**Table of band gaps: crystals of space group Pmm2**

Calculations with HSE06 in VASP 6.6.1 give the band gaps of the 19 crystals of space group Pmm2 collected in the table. All structures had first been relaxed with r2SCAN, and the calculations were then done on them. The mean atomic mass follows from the formula of each crystal and is not among the calculated results.

| crystal | mean atomic mass (u) | band gap (eV) |
|---|---|---|
| GaInSbN | 80 | 0.000 |
| KScHf2O6 | 54 | 5.256 |
| Cr2TlBiO6 | 61 | 0.000 |
| MgZn5S6 | 45 | 3.507 |
| Zn8Te7Se | 93 | 1.949 |
| Ba2ScTaO6 | 60 | 2.665 |
| Al3GaSb4 | 80 | 0.000 |
| ZrTiPb2O6 | 65 | 3.444 |
| LiHf2AlO6 | 49 | 3.837 |
| Hg8Te7Se | 161 | 0.000 |
| BaSrHfTiO6 | 55 | 4.009 |
| Cd8Te7Se | 117 | 1.375 |
| Cu3SbSe4 | 79 | 0.000 |
| Zn3CdO4 | 47 | 1.855 |
| In3SbP2 | 88 | 0.528 |
| ZnHgSeS | 94 | 1.076 |
| NiCu5Sn2 | 77 | 0.000 |
| CaTi2PbO6 | 44 | 3.897 |
| TiSi2Ge4SnO16 | 32 | 3.501 |

In the series Zn8Te7Se 1.949 eV, Cd8Te7Se 1.375 eV, Hg8Te7Se 0.000 eV, only one element changes, moving down its group, and the band gap falls at each step. On the whole, the band gap is smaller where the mean atomic mass is higher, though the tendency is not without exceptions. Compare Zn8Te7Se with Cr2TlBiO6. The mean atomic mass of Zn8Te7Se is 93 u, that of Cr2TlBiO6 61 u, and yet the band gap of Zn8Te7Se (1.949 eV) is larger than that of Cr2TlBiO6 (0.000 eV). Among the crystals listed, 3 contain hafnium. Their band gap averages 4.367 eV, compared with 1.487 eV for the others.